## Table of density and volume per atom for crystals with the rock-salt structure

The following table holds the density and volume per atom of 12 crystals with the rock-salt structure. The values come from calculations in the unnamed plane-wave code with HSE06. Unlike the other columns, the mean atomic mass comes directly from the formula.

```
crystal	density (g/cm³)	mean atomic mass (u)	volume per atom (Å³)
SrTe	4.7	107.61	37.7
PbTe	8.0	167.40	34.6
CsH	3.4	66.96	32.4
YSb	5.9	105.33	29.6
RbH	2.6	43.24	27.5
NaCl	2.1	29.22	22.6
GeSe	5.7	75.80	22.2
MgS	2.7	28.18	17.6
SrO	5.0	51.81	17.1
TiC	5.0	29.94	10.0
MgO	3.6	20.15	9.3
LiF	2.7	12.97	8.1
```

The volume per atom ranges from 8.1 Å³ for LiF to 37.7 Å³ for SrTe. Crystals with a larger volume per atom tend to have a higher mean atomic mass. The tendency does not hold for NaCl compared with SrO. Although the volume per atom of NaCl is larger, at 22.6 Å³ against 17.1 Å³, its mean atomic mass of 29.22 u is lower than the 51.81 u of SrO.